Below, the mean nearest-neighbour distance and band gap of 15 crystals that contain selenium are shown. These values were obtained from r2SCAN calculations in VASP.

```
crystal            mean nearest-neighbour distance (Å)  band gap (eV)
Rb2Li2SeS (Pmm2)                                  2.82          3.144
SnPb2Te2Se (Cm)                                   3.04          0.652
GaInSe2 (P4/mmm)                                  2.84          0.000
Pb10SeS9 (C2/m)                                   2.98          0.686
Zn3Cd5Se4S4 (Cm)                                  2.49          1.230
Zr8TeSe3N8 (Imm2)                                 2.31          0.169
Y2Te2Se (P-6m2)                                   2.95          0.908
Na4Se5S (Cm)                                      2.59          0.916
HfTiSe4 (P-4m2)                                   2.60          0.251
LaTiSeO2 (P4/mmm)                                 2.29          0.000
MnCdSe2 (P-3m1)                                   2.77          0.738
Zn4TeSe2S (P-42m)                                 2.43          1.583
AlGaIn2Se4 (I222)                                 2.66          0.000
LiAsSe2 (R-3m)                                    2.72          1.115
Ti3Se4 (C2/m)                                     2.59          0.000
```

- The mean nearest-neighbour distance ranges from 2.29 Å for LaTiSeO2 to 3.04 Å for SnPb2Te2Se.
- The mean nearest-neighbour distance and the band gap are not related in any clear way here.
- For Rb2Li2SeS, the mean nearest-neighbour distance is 2.82 Å, and for GaInSe2, 2.84 Å. These are nearly the same. The band gap values, 3.144 eV and 0.000 eV, are not.